### Crystals that contain bismuth, calculated mean nearest-neighbour distance, density and formation energy

Calculated mean nearest-neighbour distance, density and formation energy of 9 crystals that contain bismuth (PBE, VASP). The mean atomic mass column comes from the formula alone.

```
crystal	structure	mean nearest-neighbour distance (Å)	density (g/cm³)	mean atomic mass (u)	formation energy (eV/atom)
Sr2TiBiO6	P4/mmm	2.1729	6.04	52.81	-2.373
SrBiBrO2	Cmcm	2.5248	6.12	81.70	-1.984
AlNi6Bi	Pmm2	2.5291	9.59	73.52	-0.114
Sc3Ge2BiTe4Se4	Pmm2	2.7714	5.51	93.96	-0.754
Pt6BiSb	I4mm	2.8111	17.53	187.65	-0.114
Ge2Bi2Te5	Cm	2.8810	6.56	133.47	-0.112
NaScBi2As2	Pmm2	2.9100	6.68	105.96	-0.391
Au2Bi	P6_3/mmc	2.9155	14.86	200.97	0.100
LiAgBi2I8	C2/m	3.0645	5.14	129.00	-0.669
```

Crystals with a higher mean atomic mass mostly have a higher formation energy. Compared with AlNi6Bi, LiAgBi2I8 has the higher mean atomic mass (129.00 u against 73.52 u), yet its formation energy of -0.669 eV/atom is lower than the -0.114 eV/atom of AlNi6Bi. The formation energy is highest for Au2Bi (0.100 eV/atom) and lowest for Sr2TiBiO6 (-2.373 eV/atom).